Crystals of the Cu3Au type: lattice parameter a, density and formation energy

I used UPET with PET-MAD-S 1.6 to calculate the lattice parameter a, density and formation energy of 10 crystals of the Cu3Au type, and the table lists the results. The mean atomic mass follows directly from the formula and does not depend on the calculations.

\begin{tabular}{lrrrr}
\hline
crystal & a (Å) & density (g/cm³) & mean atomic mass (u) & formation energy (eV/atom) \\
\hline
ZnAg3 & 4.0441 & 9.77 & 97.25 & -0.01 \\
Nb3Ge & 4.0976 & 8.48 & 87.84 & -0.25 \\
Al3Pb & 4.3174 & 5.95 & 72.04 & 0.33 \\
Mg3Sc & 4.5273 & 2.11 & 29.47 & -0.03 \\
Sc3In & 4.5291 & 4.46 & 62.42 & -0.34 \\
LuIn3 & 4.5434 & 9.20 & 129.86 & -0.42 \\
Mg3Bi & 4.5726 & 4.90 & 70.47 & -0.12 \\
MgIn3 & 4.5834 & 6.36 & 92.19 & -0.07 \\
YIn3 & 4.6128 & 7.33 & 108.34 & -0.54 \\
Ca3Pb & 5.0449 & 4.23 & 81.86 & -0.47 \\
\hline
\end{tabular}

- As a tendency, the mean atomic mass and the density rise together: the crystals whose mean atomic mass is higher are mostly those whose density is higher.
- Ca3Pb does not fit this tendency: its mean atomic mass is higher than that of Mg3Bi (81.86 u against 70.47 u), yet its density is lower (4.23 g/cm³ against 4.90 g/cm³).
- Ca3Pb has heavier atoms than Mg3Bi but is still less dense, since each atom takes up more room (32.10 Å³ against 23.90 Å³).